The table below lists maximum gap near the Fermi level, distance to the site's neighbours and change in volume per atom for 9 point defects in crystals that contain phosphorus, calculated with r2SCAN in the unnamed code.

| crystal | crystal structure | defect | max. gap near the Fermi level (eV) | mean distance to neighbours (Å) | change in volume (%) |
|---|---|---|---|---|---|
| GaP | zinc blende | 3.7% Se | 0.52 | 2.5442 | 1.0 |
| Zn2Si2As3P | C2 | In-doped, cell of 48 atoms | 1.43 | 2.5604 | 1.4 |
| Zn2PN3 | Cmc2_1 | 25% Hg | 1.76 | 2.3001 | 6.6 |
| Al4SbAs2P | P-42m | Se-doped, cell of 64 atoms | 0.98 | 2.5824 | 0.3 |
| GaIn4P5 | R3m | Pb-doped, cell of 30 atoms | 0.61 | 2.6911 | 1.7 |
| Zn2Ge2As3P | C2 | In-doped, cell of 32 atoms | 0.75 | 2.5738 | 1.4 |
| AlP | zinc blende | 3.7% Te | 0.36 | 2.6730 | 1.4 |
| BP | wurtzite | 4.17% Sn | 0.99 | 2.3562 | 3.9 |
| Al4GaInAs2P4 | C2 | S-doped, cell of 36 atoms | 1.78 | 2.4951 | -0.7 |

In most pairs of crystals, the one with the larger distance to the site's neighbours has the smaller maximum gap near the Fermi level. Se-doped Al4SbAs2P and GaP with 3.7% Se run against this tendency. Se-doped Al4SbAs2P has the larger distance to the site's neighbours, 2.5824 Å against 2.5442 Å, yet its maximum gap near the Fermi level is larger: 0.98 eV against 0.52 eV. A similar distance to the site's neighbours does not mean a similar maximum gap near the Fermi level: In-doped Zn2Si2As3P and In-doped Zn2Ge2As3P have 2.5604 Å and 2.5738 Å, but 1.43 eV and 0.75 eV.